Crystals of three elements, with calculated minimum direct gaps

For 11 crystals of three elements, the minimum direct gaps were calculated with PBE0@PBE in GPAW and collected in the table below. The crystal structures had been relaxed beforehand with PBE. The column of mean atomic masses was obtained from the formulas, not from the calculations.

```
crystal           minimum direct gap (eV)  mean atomic mass (u)
ZnAl2S4 (spinel)                    4.157                    35
AlGa4As5 (Cm)                       1.675                    68
CaMg2Sb2 (P-3m1)                    2.589                    66
SiCO4 (P2_1)                        9.233                    17
Al2BN3 (Cmc2_1)                     6.840                    18
La4Zr3O12 (R-3)                     6.597                    54
LuTlO2 (R-3m)                       3.126                   103
Ta2Sn2O7 (Fd-3m)                    3.479                    65
Al5GaSb6 (P31m)                     1.943                    78
GaInN2 (Pmn2_1)                     1.954                    53
KTaO3 (R-3)                         7.251                    54
```

The largest minimum direct gap was calculated for SiCO4, at 9.233 eV, and the smallest minimum direct gap for AlGa4As5, at 1.675 eV. Crystals with a higher mean atomic mass tended to have a smaller minimum direct gap. An exception was Ta2Sn2O7: its mean atomic mass of 65 u was higher than the 53 u of GaInN2, yet its minimum direct gap, 3.479 eV, was larger than that of GaInN2, 1.954 eV. The 3 crystals that contain gallium had a mean minimum direct gap of 1.857 eV, the others a mean of 5.409 eV.